# Calculated volume per atom and formation energy for crystals of three elements

We run PBEsol calculations in SIESTA on 9 crystals of three elements and collect their volume per atom and formation energy in the table below.

| crystal | structure | volume per atom (Å³) | formation energy (eV/atom) |
|---|---|---|---|
| ZnSn4Te5 | I4/mmm | 30.1 | -0.2330 |
| GeSnSe2 | P4/mmm | 24.8 | -0.3592 |
| Hf3WO8 | Pmmm | 10.4 | -3.1150 |
| InCuSe2 | Amm2 | 24.9 | -0.3104 |
| Hf2TiN3 | P2/m | 10.8 | -2.1688 |
| Y2In3Cd3 | P-6m2 | 26.0 | -0.0948 |
| BaSb2O6 | P-31m | 15.9 | -1.9576 |
| AlWSe4 | Cmmm | 22.0 | -0.3034 |
| ZrWO5 | I4mm | 19.5 | -2.6113 |

The table shows a clear tendency. Crystals whose formation energy is higher mostly have a volume per atom that is larger too. Not every pair follows it. Hf2TiN3 has a formation energy of -2.1688 eV/atom and ZrWO5 one of -2.6113 eV/atom, but the volume per atom of Hf2TiN3 is 10.8 Å³, which is smaller than the 19.5 Å³ of ZrWO5. Among these crystals, 3 contain oxygen. Their volume per atom averages 15.3 Å³, compared with 23.1 Å³ for the others.